We report the density and volume per atom of 6 crystals that contain boron. The values were obtained from PET-OMat-S calculations in UPET 0.3.1. The mean atomic mass in the table is not a result of the calculations. It follows directly from the chemical formula.

```
crystal    structure  density (g/cm³)  volume per atom (Å³)  mean atomic mass (u)
LuRu3B2       P6/mmm            10.63                 13.01                    83
VWB4           P-6m2             8.72                  8.82                    46
FeCo2SnB      P4/mmm             8.67                 11.62                    61
LaMo2B2       I4/mmm             7.32                 15.99                    70
YCo3B2        P6/mmm             7.31                 10.87                    48
Sc2InB2N5       R-3m             5.23                  9.41                    30
```

- Crystals with a higher mean atomic mass tend to have a larger volume per atom as well.
- The tendency does not hold for LuRu3B2 and LaMo2B2. Although LuRu3B2 has a higher mean atomic mass, 83 u compared with 70 u, its volume per atom of 13.01 Å³ is smaller than the 15.99 Å³ of LaMo2B2.
- LaMo2B2 shows the largest volume per atom, 15.99 Å³. At the other end, VWB4 has the smallest volume per atom, 8.82 Å³.